### Table of volume per atom, formation energy and density for crystals of space group P3m1

The following table contains calculated volume per atom, formation energy and density for 8 crystals of space group P3m1. The calculations were done with PBEsol in VASP 6.6.1. The mean atomic mass follows from the formula alone and is not a result of the calculations.

```
crystal      mean atomic mass (u)  volume per atom (Å³)  formation energy (eV/atom)  density (g/cm³)
Zr2NbSiC4                      44                14.059                       -0.02             5.19
AgAuPd2Ge2                    110                16.017                       -0.15            11.45
In3Cu                         102                21.669                        0.10             7.82
MnCdSn2P2N2                    62                17.771                        0.21             5.78
HfHgCO                        102                16.704                       -0.59            10.12
Si5Ge5Sn2                      62                23.599                        0.10             4.34
ZrNb2Mo3N6                     54                10.407                       -0.96             8.63
Pt7Rh3                        167                14.669                        0.06            18.95
```

The lowest density in this set is that of Si5Ge5Sn2 (4.34 g/cm³), and the highest is that of Pt7Rh3 (18.95 g/cm³). In general, the density is higher where the mean atomic mass is higher, though not in every case.

The tendency does not hold for MnCdSn2P2N2 and ZrNb2Mo3N6. The mean atomic mass of MnCdSn2P2N2 is higher (62 u, against 54 u for ZrNb2Mo3N6). Its density is lower (5.78 g/cm³, against 8.63 g/cm³). Each atom of MnCdSn2P2N2 takes up more room than an atom of ZrNb2Mo3N6 (17.771 Å³ against 10.407 Å³). That is why MnCdSn2P2N2 is the less dense crystal, despite its heavier atoms.